All 12 films with (10-10) faces in the table were calculated in GPAW with PBE0@PBE, and the electron affinity and minimum direct gap given are the resulting values. Structures were not relaxed in these runs but taken from a prior relaxation with PBE.

```
crystal             crystal structure                     film  electron affinity (eV)  minimum direct gap (eV)
MgCd2O3(10-10)                  P-3m1                    5.6 Å                    4.57                    2.582
Cd3Te2S(10-10)                      –   12 Å, S at the surface                    4.08                    2.313
GaAs(10-10)                  wurtzite                   17.5 Å                    3.68                    1.898
CdTe(10-10)                  wurtzite                    8.1 Å                    3.45                    2.720
ZnSe(10-10)                         –  10 Å, Se at the surface                    3.44                    3.348
Al2GaB3P3N3(10-10)               P31m                    4.8 Å                    3.30                    3.139
Zn3TeSe2(10-10)                     –  10 Å, Te at the surface                    3.21                    2.647
GaP(10-10)                   wurtzite                   16.8 Å                    3.21                    2.892
MgZnSe2(10-10)                 P6_3mc                    3.6 Å                    2.86                    4.206
AlN(10-10)                          –  14 Å, Al at the surface                    2.29                    4.758
Al5GaN6(10-10)                   P31m                   14.1 Å                    2.28                    4.870
BN(10-10)                    wurtzite                   13.3 Å                    1.65                    6.981
```

A larger electron affinity tends to go with a smaller minimum direct gap, although not in every case. Comparing ZnSe(10-10) and Zn3TeSe2(10-10) shows an exception. The electron affinity is larger for ZnSe(10-10) (3.44 eV) than for Zn3TeSe2(10-10) (3.21 eV). The minimum direct gap, however, is larger for ZnSe(10-10) (3.348 eV) than for Zn3TeSe2(10-10) (2.647 eV). The electron affinity ranges from 1.65 eV for BN(10-10) up to 4.57 eV for MgCd2O3(10-10). Taking only the 4 crystals that contain nitrogen, the mean electron affinity is 2.38 eV. For the others it is 3.56 eV.